For 10 crystals of space group Pmm2, the table gives the densities of states near the Fermi level, as calculated with PBE in FLEUR. The column of mean atomic mass is derived from the formula alone.

| crystal | DOS within 0.2 eV of the Fermi level (states/eV per atom) | mean atomic mass (u) |
|---|---|---|
| VWC2 | 0.748 | 65 |
| Ti2TaVSi4 | 0.613 | 55 |
| HfTi2NbSi4 | 0.586 | 60 |
| Zn3In2Ni3 | 0.530 | 75 |
| W3MoN4 | 0.517 | 88 |
| ZrTi3Si2Ge2 | 0.498 | 55 |
| ZrHf2NbN4 | 0.329 | 75 |
| Li3Ag3Sn2 | 0.265 | 73 |
| Al4NiCu2Pt | 0.247 | 61 |
| GaInAsN | 0.242 | 68 |

Density of states near the Fermi level: maximum 0.748 states/eV per atom (VWC2), minimum 0.242 states/eV per atom (GaInAsN). In this table, mean atomic mass and density of states near the Fermi level show no clear relation.